Data on crystals that contain calcium: elastic constant C44, minimum optical phonon frequency and elastic constant C13

The table lists the elastic constant C44, minimum optical phonon frequency and elastic constant C13 of 14 crystals that contain calcium, calculated with MACE-MPA-0+D3(BJ) in MACE.

| crystal | structure | C44 (GPa) | min. optical phonon at Γ (cm⁻¹) | C13 (GPa) |
|---|---|---|---|---|
| CaZrAl2O6 | P4/mmm | 140 | −198.3 | 109.8 |
| Ca2SiGeN4 | I-4 | 92 | 145.7 | 99.9 |
| BaCaSn2O6 | P4/mmm | 71 | −124.1 | 79.4 |
| SrCaHf2O6 | P4/mmm | 65 | −134.2 | 80.2 |
| CaZn3O4 | R-3m | 55 | 88.4 | 107.6 |
| SrCa2S3 | P-3m1 | 48 | 103.6 | 38.5 |
| Ca2ZrPbO6 | P4/mmm | 46 | −239.3 | 71.5 |
| BaCaSb4O12 | P-31m | 42 | 64.7 | 48.4 |
| SrCa2Se3 | P-3m1 | 41 | 83.8 | 34.9 |
| Ca2TaGaN4 | P4mm | 38 | 84.0 | 72.6 |
| SrCa2Te3 | P-3m1 | 34 | 69.1 | 26.0 |
| SrCaPCl | P4/mmm | 22 | 87.9 | 16.2 |
| CaZnO2 | R3m | 10 | 88.4 | 67.1 |
| CaMgPBr | R3m | 3 | 81.0 | 24.7 |

Where the elastic constant C13 is higher, the elastic constant C44 is mostly higher too. The tendency does not hold for Ca2TaGaN4 and SrCa2S3. Although the elastic constant C13 of Ca2TaGaN4, 72.6 GPa, is higher than that of SrCa2S3, 38.5 GPa, its elastic constant C44 of 38 GPa is lower than the 48 GPa of SrCa2S3. CaZnO2 and SrCa2Se3 also break the tendency: CaZnO2 has the higher elastic constant C13 (67.1 GPa against 34.9 GPa), yet its elastic constant C44 is lower (10 GPa against 41 GPa). Of all entries, CaZrAl2O6 has the highest elastic constant C44 (140 GPa) and CaMgPBr the lowest (3 GPa). The elastic constant C44 decreases steadily in the series SrCa2S3 48 GPa, SrCa2Se3 41 GPa, SrCa2Te3 34 GPa.

Any negative value in the phonon column represents an imaginary frequency. Such a value means that this form of the structure is not stable.